Data on crystals that contain hafnium: volume per atom and density

Calculations with PET-OMat-S in UPET 0.3.1 provided the volume per atom and density for the 9 crystals that contain hafnium in the following table. The mean atomic mass is not a result of the calculations but follows directly from the formula.

```json
[
  {"crystal": "Hf5GaSn3 (P6_3/mcm)", "mean atomic mass (u)": 146, "volume per atom (Å³)": 20.940, "density (g/cm³)": 11.616},
  {"crystal": "Hf2Ga (I4/mcm)", "mean atomic mass (u)": 142, "volume per atom (Å³)": 19.822, "density (g/cm³)": 11.915},
  {"crystal": "ZrHfPt2Ge2 (P-4m2)", "mean atomic mass (u)": 134, "volume per atom (Å³)": 19.759, "density (g/cm³)": 11.277},
  {"crystal": "HfW5N6 (P-31m)", "mean atomic mass (u)": 98, "volume per atom (Å³)": 10.470, "density (g/cm³)": 15.618},
  {"crystal": "HfSi2 (P6_422)", "mean atomic mass (u)": 78, "volume per atom (Å³)": 16.303, "density (g/cm³)": 7.967},
  {"crystal": "ZrHfNb2Si4 (Pmmm)", "mean atomic mass (u)": 71, "volume per atom (Å³)": 16.982, "density (g/cm³)": 6.941},
  {"crystal": "ZrHf3O8 (P-4m2)", "mean atomic mass (u)": 63, "volume per atom (Å³)": 11.325, "density (g/cm³)": 9.222},
  {"crystal": "ZrHfSnO6 (P3m1)", "mean atomic mass (u)": 54, "volume per atom (Å³)": 11.159, "density (g/cm³)": 8.010},
  {"crystal": "HfTiNb2O8 (Cmm2)", "mean atomic mass (u)": 45, "volume per atom (Å³)": 12.069, "density (g/cm³)": 6.193}
]
```

Among these crystals, the largest volume per atom belongs to Hf5GaSn3, at 20.940 Å³, and the smallest to HfW5N6, at 10.470 Å³. Where the mean atomic mass is higher, the volume per atom is in most cases larger too. For HfW5N6 and HfTiNb2O8, the tendency is reversed. Although HfW5N6 has the higher mean atomic mass (98 u against 45 u), its volume per atom of 10.470 Å³ is smaller than that of HfTiNb2O8, 12.069 Å³.